## Crystals with the cubic perovskite structure: calculated lattice parameter a and band gap

We calculated the lattice parameter a and band gap of 8 crystals with the cubic perovskite structure with rVV10 in VASP. The table gives the values.

```
crystal	a (Å)	band gap (eV)
TlPbI3	6.2876	1.28
PbTiO3	3.9770	1.61
BaSiO3	3.8457	0.85
SnPbO3	4.1352	0.89
BaSnO3	4.1941	0.28
HfPbO3	4.1637	2.30
BaTiO3	4.0360	1.71
PbZrO3	4.1968	2.21
```

In this table, the band gap and the lattice parameter a showed no clear relation. In this set, the band gap was largest for HfPbO3, with 2.30 eV, and smallest for BaSnO3, with 0.28 eV. Averaged over the 5 crystals that contain lead, the band gap was 1.66 eV. For the other crystals, the mean was 0.95 eV.